Computed substitution energy, gap between filled and empty levels, change in volume per atom and distance to the site's neighbours for silicon-doped crystals

Calculations with PBEsol in the unnamed plane-wave code provided the substitution energy, gap between filled and empty levels, change in volume per atom and distance to the site's neighbours of the 10 silicon-doped crystals listed here.

| crystal | crystal structure | defect | substitution energy (eV) | gap between filled and empty levels (eV) | change in volume (%) | mean distance to neighbours (Å) |
|---|---|---|---|---|---|---|
| BaTiO3 | P4mm | Si-doped, cell of 30 atoms | 9.6 | 0.30 | 9.986 | 2.37 |
| TaNbAl2N4O2 | P1 | Si-doped, cell of 30 atoms | 5.1 | 0.59 | 3.626 | 2.48 |
| AlBN2 | Pmc2_1 | Si-doped, cell of 64 atoms | 1.5 | 0.63 | 1.397 | 1.80 |
| CsAgC2 | P4_2/mmc | Si-doped, cell of 32 atoms | 1.6 | 1.58 | 1.377 | 1.66 |
| Na7Al3O8 | P-1 | Si-doped, cell of 36 atoms | 0.9 | 0.00 | 1.351 | 1.66 |
| AlGa10InAs2P10 | P1 | Si-doped, cell of 24 atoms | 1.2 | 0.00 | 0.563 | 2.39 |
| CdS | zinc blende | Si-doped, cell of 32 atoms | 2.2 | 0.58 | 0.188 | 2.48 |
| Al2TeC | R3m | Si-doped, cell of 64 atoms | 0.8 | 0.00 | 0.001 | 1.82 |
| CdTe | wurtzite | Si-doped, cell of 36 atoms | 3.1 | 0.00 | -1.594 | 2.55 |
| AlIn4Sb2P3 | R3m | Si-doped, cell of 30 atoms | 1.0 | 0.00 | -1.967 | 2.47 |

With nearly equal change in volume per atom, 1.397 % for Si-doped AlBN2 and 1.377 % for Si-doped CsAgC2, the two crystals still differ clearly in gap between filled and empty levels, 0.63 eV compared with 1.58 eV. As a tendency, the gap between filled and empty levels is larger for the crystals with a larger change in volume per atom. The tendency fails for Si-doped BaTiO3 and Si-doped CsAgC2. Although Si-doped BaTiO3 has the larger change in volume per atom, 9.986 % against 1.377 %, its gap between filled and empty levels of 0.30 eV is smaller than the 1.58 eV of Si-doped CsAgC2.

The defects carry no charge, and the pure elements serve as the reservoir for exchanged atoms in the energies.